## Calculated volume per atom and effective hole mass of crystals that contain hafnium

The table below lists the volume per atom and effective hole mass of 8 crystals that contain hafnium, all of which were calculated with RPBE in VASP 6.6.1.

| crystal | structure | volume per atom (Å³) | hole mass (mₑ) |
|---|---|---|---|
| ZrHfSiGeO8 | I-4m2 | 11.851 | 3.0 |
| ZrHfGe2O8 | I-4m2 | 12.366 | 2.5 |
| ZrHfTiGeO8 | I-4 | 11.075 | 2.3 |
| Zr2HfTiO8 | Immm | 12.648 | 2.2 |
| HfTiGe2O8 | Immm | 11.019 | 1.9 |
| SrHfO3 | P4/mbm | 14.295 | 1.3 |
| HfSiC2 | P3m1 | 13.476 | 0.9 |
| ZrHfPb2O6 | P4mm | 15.156 | 0.7 |

At 3.0 mₑ, the effective hole mass of ZrHfSiGeO8 is the largest in the table, whereas ZrHfPb2O6 has the smallest effective hole mass, with 0.7 mₑ. The effective hole mass and the volume per atom appear to be inversely linked, since a larger effective hole mass generally comes with a smaller volume per atom in this set. An example that breaks the trend is ZrHfGe2O8, whose effective hole mass of 2.5 mₑ is larger than the 1.9 mₑ of HfTiGe2O8, but whose volume per atom of 12.366 Å³ is larger than the 11.019 Å³ of HfTiGe2O8. A mean effective hole mass of 2.4 mₑ is found for the 4 crystals that contain germanium, against 1.3 mₑ for all the others. RPBE usually gives volumes slightly larger than measured, and therefore densities that are slightly too low.